**A table of crystals of space group I-4 that contain selenium and their density and volume per atom**

This table collects 6 crystals of space group I-4 that contain selenium together with their density and volume per atom. The values come from calculations with PBE, run in VASP 6.6.1. You do not need a calculation for the mean atomic mass: it comes straight from the formula.

| crystal | mean atomic mass (u) | density (g/cm³) | volume per atom (Å³) |
|---|---|---|---|
| Be2SeO4 | 23.0 | 3.69 | 10.3 |
| Al2CuSe4 | 61.9 | 4.26 | 24.1 |
| BeGa2Se4 | 66.3 | 4.78 | 23.0 |
| Ga2SnSe4 | 82.0 | 4.93 | 27.6 |
| Cu2ZnSnSe4 | 78.4 | 5.44 | 23.9 |
| Ag2HgSiSe4 | 95.0 | 5.91 | 26.7 |

As a general tendency, the volume per atom is larger where the mean atomic mass is higher. BeGa2Se4 and Al2CuSe4 go against this. With 66.3 u, BeGa2Se4 has the higher mean atomic mass (for Al2CuSe4 it is 61.9 u), but the volume per atom of BeGa2Se4, 23.0 Å³, is smaller than that of Al2CuSe4, 24.1 Å³. Of all the crystals in the table, Ga2SnSe4 has the largest volume per atom, 27.6 Å³, and Be2SeO4 has the smallest, 10.3 Å³.